Using PBEsol as implemented in SIESTA 5.4.2, the electron affinity and minimum direct gap were calculated for 11 films with (111) faces. The results are shown below.

| crystal | crystal structure | film | electron affinity (eV) | minimum direct gap (eV) |
|---|---|---|---|---|
| Rb2SnCl6(111) | Fm-3m | 11.7 Å | 4.5 | 2.325 |
| Cs2TiCl6(111) | Fm-3m | 11.8 Å | 4.2 | 2.289 |
| Ge(111) | diamond | 9.8 Å, H-capped | 3.9 | 0.460 |
| Si4H(111) | – | 13 Å, H-capped, H at the surface | 3.8 | 1.589 |
| Si(111) | diamond | 9.4 Å, H-capped | 3.8 | 1.699 |
| Cs2TeCl6(111) | Fm-3m | 6.0 Å | 3.6 | 2.835 |
| Na2PtH6(111) | Fm-3m | 12.5 Å | 2.1 | 3.734 |
| Na3LiO2(111) | – | 13 Å, Li at the surface | 1.9 | 2.134 |
| Na2O(111) | – | 13 Å, Na at the surface | 0.9 | 1.832 |
| CaF2(111) | fluorite | 15.7 Å | 0.8 | 7.363 |
| Ba2Si(111) | antifluorite | 13.9 Å | 0.4 | 0.925 |

If we sort the crystals by electron affinity, the minimum direct gap goes up and down without a clear pattern.